Calculations with LDA in GPAW 26.7.0 yielded the band gaps of 13 crystals of space group P-3m1, which are listed below. Structural relaxation had been carried out beforehand using PBEsol. Unlike the other columns, the mean atomic mass is determined by the formula alone and is not a result of the calculations.

| crystal | band gap (eV) | mean atomic mass (u) |
|---|---|---|
| Ga3Ag2 | 0.00 | 85.0 |
| BaLi2MgP2O8 | 4.90 | 26.1 |
| Rb4PdPtC4 | 1.26 | 69.1 |
| Cr2Mo2CN3 | 0.00 | 43.7 |
| Fe2Pt | 0.00 | 102.3 |
| Y2Se3 | 0.99 | 82.9 |
| Mg3As2 | 0.82 | 44.6 |
| Sc2GaN3 | 0.67 | 33.6 |
| Ag2Au3Pd4Sn3 | 0.00 | 132.4 |
| GaInCu2O4 | 0.48 | 47.0 |
| Mg3P2 | 1.09 | 27.0 |
| ScGaCu2O4 | 1.07 | 38.2 |
| MgZn2O3 | 1.90 | 33.8 |

Averaged over the 4 crystals that contain magnesium, the band gap is 2.18 eV, and over the others 0.50 eV. For most of the crystals, a larger band gap goes together with a lower mean atomic mass. An exception is Rb4PdPtC4: its band gap (1.26 eV) is larger than that of Sc2GaN3 (0.67 eV), yet its mean atomic mass (69.1 u) is higher than that of Sc2GaN3 (33.6 u). The trend is also broken by Y2Se3 relative to Cr2Mo2CN3: despite a larger band gap (0.99 eV versus 0.00 eV), Y2Se3 shows a mean atomic mass of 82.9 u, which is higher than the 43.7 u of Cr2Mo2CN3.